Calculated density of states near the Fermi level and maximum atomic spin moment for point defects in crystals that contain vanadium

This table gives calculated values of the density of states near the Fermi level and maximum atomic spin moment for 7 point defects in crystals that contain vanadium, obtained with PBE in GPAW. Before these calculations, the structures had been relaxed with a different method, PBEsol.

| crystal | crystal structure | defect | DOS within 0.4 eV of the Fermi level (states/eV per atom) | max. spin moment of an atom (μB) |
|---|---|---|---|---|
| VMoN2 | P3m1 | 25% Fe | 0.456 | 2.747 |
| VClO | – | 25% S, sheet | 0.643 | 1.714 |
| HfTiV2O8 | Pm | 12.5% Cl | 0.236 | 1.590 |
| V2Al3As3 | R32 | 16.7% Mg | 0.588 | 1.250 |
| V2SbTeS | P2_1/m | 25% Fe | 0.647 | 1.070 |
| VS2 | – | S-on-V antisite, sheet, cell of 36 atoms | 0.517 | 0.555 |
| ScVSi2S2 | P4mm | In-doped, cell of 24 atoms | 0.470 | 0.345 |

No crystal in the table exceeds the density of states near the Fermi level of V2SbTeS with 25% Fe, which is 0.647 states/eV per atom, and none falls below that of HfTiV2O8 with 12.5% Cl, which is 0.236 states/eV per atom. Here the maximum atomic spin moment and the density of states near the Fermi level do not vary together in any recognizable way.